Calculations with PBE, run in the unnamed plane-wave code, provide the elastic constant C11 and mean nearest-neighbour distance of the 8 crystals of space group I-4m2 in the table below.

```
crystal    C11 (GPa)  mean nearest-neighbour distance (Å)
GaIn4Bi5          50                               2.9223
GaIn4As5          91                               2.6295
Si2Ge3Sn         129                               2.4820
GePb3C2           84                               2.4350
BeCd2Se2S         88                               2.4323
GeSn3C2          139                               2.3190
Si9C             187                               2.2572
ZrZnAgC2         130                               2.1297
```

The lowest elastic constant C11 belongs to GaIn4Bi5 (50 GPa), the highest elastic constant C11 to Si9C (187 GPa). When we move to crystals whose elastic constant C11 is higher, the mean nearest-neighbour distance mostly becomes smaller. GaIn4As5 runs against this tendency: its elastic constant C11 is higher than that of GePb3C2 (91 GPa against 84 GPa), yet its mean nearest-neighbour distance is larger (2.6295 Å against 2.4350 Å). The mean elastic constant C11 is 135 GPa among the 4 crystals that contain carbon, compared with 90 GPa among the others.